## A survey of crystals of three elements by calculated mean nearest-neighbour distances

Calculations with LDA in CP2K supply the mean nearest-neighbour distances of the 18 crystals of three elements gathered in the following table. Only the mean atomic mass was not calculated, since it follows directly from the formula.

```
crystal   structure  mean atomic mass (u)  mean nearest-neighbour distance (Å)
BAsC2          Pmm2                  27.4                                1.736
Al2TeSe       P-6m2                  65.1                                2.531
GaIn2N3        Imm2                  56.9                                2.010
LaCo2As2     I4/mmm                  81.3                                2.476
TiGeO4       P6_3mc                  30.7                                1.722
As2Te2Se       C2/m                  96.8                                2.612
Na6TeC        P-6m2                  34.7                                2.626
Mg2Hg3O5       Imm2                  73.0                                2.027
Zr3GeSn2         Cm                  97.3                                2.773
ZrTiTe4        P2/m                 108.2                                2.771
Ca2AlSb        Amm2                  57.2                                2.948
AlB3N4        P-6m2                  14.4                                1.544
MgZnTe2       P-4m2                  86.2                                2.663
Ge3Sn4C        Amm2                  88.1                                2.393
Pb4SeS3        R-3m                 125.5                                2.918
RbTlO2         R-3m                  80.5                                2.440
Cd2PI          P3m1                  95.7                                2.579
K2Sn2O3        R-3m                  51.9                                2.274
```

In general, a higher mean atomic mass goes together with a larger mean nearest-neighbour distance, though not in every case. One exception is Cd2PI: its mean atomic mass is higher than that of Ca2AlSb (95.7 u against 57.2 u), yet its mean nearest-neighbour distance, 2.579 Å, is smaller than that of Ca2AlSb, 2.948 Å.